### A table of gap between filled and empty levels and defect formation energy for oxygen interstitials

The table below lists the gap between filled and empty levels and defect formation energy of 10 oxygen interstitials, all calculated with PBEsol in GPAW.

```
crystal    crystal structure                            defect  gap between filled and empty levels (eV)  defect formation energy (eV)
C                    diamond  O interstitial, cell of 33 atoms                                     3.750                           7.6
HfO2                  P2_1/c  O interstitial, cell of 25 atoms                                     3.556                           1.6
Si3N4                  I-43d  O interstitial, cell of 29 atoms                                     3.252                           2.0
SiGe3N4O2                 P1  O interstitial, cell of 31 atoms                                     3.098                           0.8
RhF3                    R-3c  O interstitial, cell of 33 atoms                                     0.789                           2.1
Zn2CdSeS2               P3m1  O interstitial, cell of 25 atoms                                     0.744                          -0.2
InP              zinc blende  O interstitial, cell of 33 atoms                                     0.590                          -1.2
ZnO                 wurtzite  O interstitial, cell of 37 atoms                                     0.581                           1.8
Te11Se                    C2  O interstitial, cell of 37 atoms                                     0.256                          -0.5
Te                    P3_121  O interstitial, cell of 28 atoms                                     0.022                          -0.6
```

Looking down the column, the O interstitial in C has the largest gap between filled and empty levels in the table (3.750 eV), while the O interstitial in Te has the smallest (0.022 eV). Next, compare defect formation energy and gap between filled and empty levels. In this table, a higher defect formation energy usually goes along with a larger gap between filled and empty levels. Exceptions do occur, such as the O interstitial in RhF3 compared with the O interstitial in HfO2. With 2.1 eV against 1.6 eV, the O interstitial in RhF3 has the higher defect formation energy, but its gap between filled and empty levels (0.789 eV) is smaller than that of the O interstitial in HfO2 (3.556 eV).

The defects are neutral, and their energies are for atoms exchanged with the pure elements.